For 12 crystals of four elements, we calculated the minimum direct gaps with HSEsol in the unnamed plane-wave code, and the results are gathered in the table below. Before these calculations, the structures were relaxed with a different method, PBEsol. We should keep in mind that the mean atomic mass comes from the formula alone, not from the calculations.

| crystal | structure | mean atomic mass (u) | minimum direct gap (eV) |
|---|---|---|---|
| Zn5HgTe3Se3 | P3m1 | 96 | 0.38 |
| ScNbPb2O6 | Amm2 | 65 | 3.69 |
| Ba2ZrSnO6 | Fm-3m | 58 | 5.94 |
| MgCd5Te3Se3 | P3m1 | 101 | 1.16 |
| TiSnPb2O6 | Pmm2 | 68 | 3.35 |
| TiSiSn2O8 | P3m1 | 37 | 4.82 |
| BaSrTi2O6 | Amm2 | 42 | 3.76 |
| ScIn2BN4 | Cm | 43 | 1.52 |
| ScGa2BN4 | Cm | 31 | 3.29 |
| YGa2BN4 | Cm | 37 | 2.66 |
| BaSrHf2O6 | Amm2 | 68 | 5.41 |
| BaSrZr2O6 | Amm2 | 50 | 5.10 |

Among these crystals, Ba2ZrSnO6 has the largest minimum direct gap, at 5.94 eV, and Zn5HgTe3Se3 the smallest minimum direct gap, at 0.38 eV. The minimum direct gap does not follow the mean atomic mass in any clear way across this table. The 7 crystals that contain oxygen have a mean minimum direct gap of 4.58 eV, while the others have a mean of 1.80 eV.